### Values of electron affinity, ionisation energy and band gap in single layers

All values in the table were calculated with PBE using Quantum ESPRESSO 7.5. They cover the electron affinity, ionisation energy and band gap of 9 single layers. The crystal structures had been relaxed beforehand with PBE+D3(BJ).

| crystal | electron affinity (eV) | ionisation energy (eV) | band gap (eV) |
|---|---|---|---|
| YCl3 | 3.350 | 8.35 | 5.0 |
| MgBr2 | 2.466 | 7.32 | 4.9 |
| CdI2 | 3.827 | 6.27 | 2.4 |
| HfNCl | 3.924 | 6.16 | 2.2 |
| MoS2 | 4.130 | 5.92 | 1.8 |
| WSe2 | 3.446 | 5.08 | 1.6 |
| PtSe2 | 4.301 | 5.64 | 1.3 |
| Bi2Te3 | 4.306 | 5.37 | 1.1 |
| Bi2Se3 | 4.993 | 5.94 | 1.0 |

Of all entries, the electron affinity is largest for Bi2Se3, at 4.993 eV, and smallest for MgBr2, at 2.466 eV. Where the electron affinity is larger, the band gap is usually smaller. Compare HfNCl and WSe2: electron affinity 3.924 eV and 3.446 eV, band gap 2.2 eV and 1.6 eV. Despite the larger electron affinity, HfNCl has the larger band gap.